### Ionisation energy, minimum direct gap and electron affinity of films with (110) faces

The table below lists ionisation energy, minimum direct gap and electron affinity for 7 films with (110) faces, calculated with rev-vdW-DF2 in VASP. The structures used here come from earlier relaxations with r2SCAN.

```
crystal	crystal structure	film	ionisation energy (eV)	minimum direct gap (eV)	electron affinity (eV)
ThCl4(110)	I4_1/amd	17.9 Å	8.289	3.6	4.67
Zn3SO2(110)	Cmc2_1	10.2 Å	6.538	1.7	4.84
AgGaS2(110)	I-42d	10.0 Å	6.139	1.7	4.50
InAgSe2(110)	I-42d	8.6 Å	5.808	1.0	4.77
BP(110)	zinc blende	20.8 Å	5.683	1.4	5.28
MgGeP2(110)	I-42d	8.2 Å	5.523	1.1	4.47
InSb(110)	zinc blende	13.8 Å	4.662	0.4	4.27
```

The minimum direct gap is largest for ThCl4(110), with 3.6 eV, and smallest for InSb(110), with 0.4 eV. There is a tendency for minimum direct gap and ionisation energy to go up together, with some exceptions. For BP(110) and InAgSe2(110) the order is different: BP(110) has the larger minimum direct gap (1.4 eV versus 1.0 eV), while its ionisation energy (5.683 eV) is lower than that of InAgSe2(110) (5.808 eV).